Minimum direct gaps of crystals of three elements

Calculated minimum direct gaps for 12 crystals of three elements. Method PBEsol, program FLEUR MaX-R8.1. Input structures: relaxed with PBE. Note on mean atomic mass: derived from the formula only.

| crystal | structure | mean atomic mass (u) | minimum direct gap (eV) |
|---|---|---|---|
| Sc5AlN6 | P31m | 28.0 | 0.695 |
| Mg3CdF8 | Pm-3m | 28.1 | 4.655 |
| MgGa2O4 | spinel | 32.5 | 3.035 |
| Sc3GaN4 | Cmmm | 32.6 | 0.459 |
| SrMg2N2 | P-3m1 | 32.8 | 1.656 |
| GeSnO4 | I-4m2 | 42.6 | 1.498 |
| TaAlO4 | P-4m2 | 45.3 | 2.996 |
| MgCdS2 | R3m | 50.2 | 1.718 |
| LaLuF6 | P2/m | 53.5 | 6.348 |
| YInN2 | P4/nmm | 57.9 | 0.729 |
| GaBi3O6 | R3 | 79.3 | 2.381 |
| Sr4Sb2O | I4/mmm | 87.1 | 1.082 |

The table gives no clear link between minimum direct gap and mean atomic mass. 4 crystals contain nitrogen. Their mean minimum direct gap is 0.885 eV, against 2.964 eV for the rest. The largest minimum direct gap belongs to LaLuF6 (6.348 eV) and the smallest to Sc3GaN4 (0.459 eV).